Calculated surface energy and density of states near the Fermi level are given below for 14 films that contain cobalt. All values were obtained with PBEsol using VASP.

| crystal | crystal structure | film | surface energy (J/m²) | DOS within 0.2 eV of the Fermi level (states/eV per atom) |
|---|---|---|---|---|
| FeCo2(11-20) | P-6m2 | 4.9 Å | 2.68 | 1.064 |
| CoNiCu(010) | Imm2 | 3.5 Å | 2.37 | 1.288 |
| TiAl2CoNi2(010) | Amm2 | 4.0 Å | 1.85 | 0.737 |
| CoNi(11-20) | WC type | 7.3 Å | 2.90 | 1.442 |
| Co3Se4(001) | C2/m | 10.6 Å | 1.28 | 0.911 |
| Al5Co4Ru(110) | P4/mmm | 8.1 Å | 2.45 | 0.859 |
| Co2NiSi6(100) | Immm | 3.8 Å | 1.80 | 0.534 |
| Co3Ni2Si10(100) | C2/m | 10.9 Å | 2.13 | 0.380 |
| Al2CoNi(110) | P4/mmm | 4.0 Å | 2.18 | 0.824 |
| Ta2Co(101) | I4/mcm | 7.6 Å | 3.08 | 1.120 |
| CoNi2Si6(001) | Immm | 11.4 Å | 1.58 | 0.214 |
| CoAgSn2(100) | Pmn2_1 | 7.8 Å | 0.70 | 0.740 |
| NbAlCo2(110) | P4/mmm | 7.8 Å | 2.59 | 1.068 |
| CoMo2(101) | I4/mcm | 3.7 Å | 3.20 | 1.580 |

- Crystals with a higher density of states near the Fermi level generally have a higher surface energy as well, though not without exception.
- Compare Co3Se4(001) and Co3Ni2Si10(100): the density of states near the Fermi level is higher for Co3Se4(001) (0.911 states/eV per atom as opposed to 0.380 states/eV per atom), yet the surface energy of Co3Se4(001) is lower, at 1.28 J/m² against 2.13 J/m².
- Of the crystals listed, CoMo2(101) has the highest surface energy (3.20 J/m²) and CoAgSn2(100) the lowest (0.70 J/m²).
- TiAl2CoNi2(010) and CoAgSn2(100) have almost the same density of states near the Fermi level (0.737 states/eV per atom and 0.740 states/eV per atom) but clearly different values of surface energy (1.85 J/m² and 0.70 J/m²).